Below are mean nearest-neighbour distance, maximum zone-centre phonon frequency without LO shift and bulk modulus for 8 crystals that contain silicon. All numbers come from LDA calculations run in CP2K.

```
crystal           mean nearest-neighbour distance (Å)  max. phonon at Γ, no LO shift (cm⁻¹)  bulk modulus (GPa)
CdSiSe2 (P-6m2)                                  2.50                                 337.3                  55
CaScSiH (P-6m2)                                  2.33                                1196.9                  64
CdSiS2 (P-6m2)                                   2.34                                 425.8                  65
Si5Sn2Pb (P-42m)                                 2.45                                 433.2                  70
Si7Sn (Pm)                                       2.35                                 505.0                  87
Si5Ge4C (Imm2)                                   2.18                                 738.3                  99
Ti2SiGe (Pmma)                                   2.55                                 416.9                 125
Si3SnC4 (P-43m)                                  1.92                                 800.7                 205
```

Of all entries, Ti2SiGe has the largest mean nearest-neighbour distance (2.55 Å) and Si3SnC4 the smallest (1.92 Å). A larger mean nearest-neighbour distance tends to come with a lower maximum zone-centre phonon frequency without LO shift in this set. Compare CaScSiH with Si5Ge4C. The mean nearest-neighbour distance of CaScSiH is 2.33 Å, that of Si5Ge4C 2.18 Å, and yet the maximum zone-centre phonon frequency without LO shift of CaScSiH (1196.9 cm⁻¹) is higher than that of Si5Ge4C (738.3 cm⁻¹). For CaScSiH the mean nearest-neighbour distance is 2.33 Å and for Si7Sn it is 2.35 Å, nearly equal. The maximum zone-centre phonon frequency without LO shift, however, is 1196.9 cm⁻¹ for CaScSiH and 505.0 cm⁻¹ for Si7Sn.